15 crystals of space group I4_1/amd, maximum atomic spin moment, formation energy and volume per atom. All values calculated with PBE+U in VASP.

| crystal | max. spin moment of an atom (μB) | formation energy (eV/atom) | volume per atom (Å³) |
|---|---|---|---|
| YVO4 | 0.00 | -3.213 | 13.75 |
| GdCo9As2 | 6.99 | -0.150 | 12.72 |
| Fe2HgO4 | 4.28 | -1.367 | 12.62 |
| V2SbO5 | 1.85 | -2.012 | 14.31 |
| GdIr9Ge2 | 6.88 | -0.140 | 16.16 |
| EuZn3Ru8 | 6.63 | 0.101 | 15.78 |
| EuZn3Sn8 | 6.77 | 0.015 | 27.01 |
| GdGa2Pd9 | 6.90 | -0.540 | 16.76 |
| FeAl2O4 | 3.71 | -2.906 | 10.02 |
| Ta2Fe2O7 | 3.79 | -2.588 | 12.51 |
| GdMgP2 | 6.91 | -0.720 | 20.29 |
| Mn2Re2O7 | 4.64 | -1.892 | 12.10 |
| V2AsO5 | 2.32 | -2.103 | 12.83 |
| Cr2Sn2O7 | 3.10 | -1.834 | 11.77 |
| LaVO4 | 0.00 | -3.230 | 15.62 |

The table shows a tendency toward a higher formation energy in crystals with a larger maximum atomic spin moment. Compare GdMgP2 and EuZn3Ru8: maximum atomic spin moment 6.91 μB against 6.63 μB, formation energy -0.720 eV/atom against 0.101 eV/atom. Here the larger maximum atomic spin moment comes with a formation energy that is lower. A further exception is FeAl2O4. Its maximum atomic spin moment of 3.71 μB is larger than that of V2SbO5 (1.85 μB), but its formation energy of -2.906 eV/atom is lower than the -2.012 eV/atom of V2SbO5. Mean maximum atomic spin moment: 1.04 μB for the 4 crystals that contain vanadium, 5.51 μB for the rest.